In a series of Quantum ESPRESSO calculations with rev-vdW-DF2, the minimum direct gaps were determined for 10 crystals of space group C2/m, and the table summarizes the outcome. The mean atomic mass is included for comparison. It follows from the formula and is not an outcome of the calculations.

```
crystal	mean atomic mass (u)	minimum direct gap (eV)
KGaBr2Cl2	57	1.594
Zr3HfS8	59	0.837
Sn2H2Se	64	1.000
PbHClO	65	2.850
Sn3SeS2	83	0.209
Pb2OF2	94	2.859
GaI	98	1.246
WMoSe4	99	1.232
W2TeSe3	122	1.142
BiI	168	0.537
```

Across this table, the minimum direct gap and the mean atomic mass show no clear relation to each other. Within the table, Pb2OF2 has the largest minimum direct gap, at 2.859 eV, while Sn3SeS2 has the smallest, at 0.209 eV. If only the 4 crystals that contain selenium are considered, the average minimum direct gap is 0.896 eV, whereas the other crystals give an average of 1.654 eV.